## Worked example: shear modulus, lattice parameter a and elastic constant C12 of crystals with the fluorite structure

For this exercise we calculated the shear modulus, lattice parameter a and elastic constant C12 of 8 crystals with the fluorite structure with PET-MAD-S 1.6, using UPET 0.3.1, and collected the results in the table.

| crystal | shear modulus (GPa) | a (Å) | C12 (GPa) |
|---|---|---|---|
| SrCl2 | 15 | 6.99 | 20.7 |
| PtSn2 | 23 | 6.48 | 55.5 |
| CaH2 | 31 | 5.39 | 21.3 |
| CaF2 | 33 | 5.45 | 53.9 |
| BiO2 | 72 | 5.46 | 37.4 |
| TiO2 | 92 | 4.80 | 90.9 |
| HfO2 | 117 | 5.05 | 112.2 |
| ZrO2 | 133 | 5.08 | 83.7 |

In most cases, the crystal with the larger lattice parameter a has the lower shear modulus. The tendency does not hold for BiO2 and CaH2. The lattice parameter a of BiO2 is larger, 5.46 Å against 5.39 Å, but its shear modulus, 72 GPa, is higher than that of CaH2, 31 GPa. Among the crystals that contain oxygen, 4 in number, the shear modulus averages 104 GPa. The other crystals average 26 GPa.